Computed surface energy and ionisation energy for a set of films that contain phosphorus

Each row gives the calculated surface energy and ionisation energy for one of 14 films that contain phosphorus. The calculations used PBEsol, run in Quantum ESPRESSO.

\begin{tabular}{lrrrr}
\hline
crystal & crystal structure & film & surface energy (J/m²) & ionisation energy (eV) \\
\hline
Al2GaInSb2P2(010) & Cm & 4.1 Å & 0.443 & 5.35 \\
GaIn4As4P(100) & I-4m2 & 6.3 Å & 0.631 & 4.91 \\
AlGa2AsP2(11-20) & P3m1 & 9.8 Å & 0.846 & 5.31 \\
In5As4P(100) & I-4m2 & 4.3 Å & 0.478 & 5.12 \\
MgZnPI(11-20) & P3m1 & 8.5 Å & 0.299 & 5.59 \\
ZnSiAsP(010) & Cc & 7.7 Å & 0.852 & 5.27 \\
Ga2AsP(100) & Pmn2\_1 & 7.9 Å & 0.759 & 5.15 \\
AlP(11-20) & wurtzite & 9.6 Å & 0.906 & 5.81 \\
In5SbAs3P(11-20) & R3m & 4.3 Å & 0.424 & 5.09 \\
Al3Ga2As3P2(11-20) & R3m & 4.0 Å & 0.671 & 5.61 \\
Ga5SbAs2P2(010) & Cm & 8.0 Å & 0.674 & 5.00 \\
GaP(110) & zinc blende & 21.1 Å & 0.888 & 5.29 \\
Ga3In2As3P2(010) & Imm2 & 4.1 Å & 0.556 & 4.98 \\
Al6SbAsP4(010) & Cm & 11.9 Å & 0.985 & 5.10 \\
\hline
\end{tabular}

- The data give no clear trend of surface energy with ionisation energy.
- Dividing the table by whether the crystals contain indium gives 5 crystals with a mean surface energy of 0.506 J/m² and a remainder with a mean of 0.764 J/m².
- In5SbAs3P(11-20) and Al6SbAsP4(010) are close in ionisation energy, at 5.09 eV and 5.10 eV, yet well apart in surface energy, at 0.424 J/m² and 0.985 J/m².